Below are the maximum shift of a host atom, outward shift of the neighbours and defect formation energy of 7 point defects in crystals that contain zirconium, each calculated with PBEsol using SIESTA 5.4.2.

| crystal | crystal structure | defect | max. shift of a host atom (Å) | mean outward shift of neighbours (Å) | defect formation energy (eV) |
|---|---|---|---|---|---|
| ZrHfSi2O8 | I-4m2 | O vacancy (site 1 of 2), cell of 35 atoms | 0.25 | -0.238 | 5.8 |
| BaZrO3 | cubic perovskite | Zr vacancy, cell of 39 atoms | 0.13 | 0.087 | 16.2 |
| ZrSn2S6 | – | Sn vacancy, sheet, cell of 26 atoms | 2.17 | -0.424 | 3.0 |
| ZrSiO4 | F-43m | Si vacancy, cell of 23 atoms | 0.90 | -0.106 | 14.7 |
| ZrHfO4 | P-4m2 | O vacancy (next to 2 Zr), −1% biaxial strain in the (001) plane, cell of 23 atoms | 0.09 | -0.076 | 6.3 |
| Ba3ZrSnO7 | I4mm | O vacancy (next to 1 Sn and 1 Zr), cell of 23 atoms | 0.22 | -0.057 | 4.7 |
| Zr3AlIn2 | P4/mmm | Al-on-Zr antisite (next to 8 In and 4 Zr), cell of 24 atoms | 0.03 | -0.005 | 0.5 |

Of all entries, the Zr vacancy in BaZrO3 shows the largest outward shift of the neighbours, 0.087 Å. At the other end is the Sn vacancy in ZrSn2S6, with -0.424 Å. The maximum shift of a host atom and the outward shift of the neighbours tend to move in opposite directions in this table. I note an exception in the Zr vacancy in BaZrO3 and the O vacancy in ZrHfO4. The maximum shift of a host atom is 0.13 Å for the Zr vacancy in BaZrO3 and 0.09 Å for the O vacancy in ZrHfO4, and the outward shift of the neighbours is 0.087 Å and -0.076 Å, so the outward shift of the neighbours of the Zr vacancy in BaZrO3 is larger.

Defect energies are for neutral defects, with atoms exchanged with the pure elements.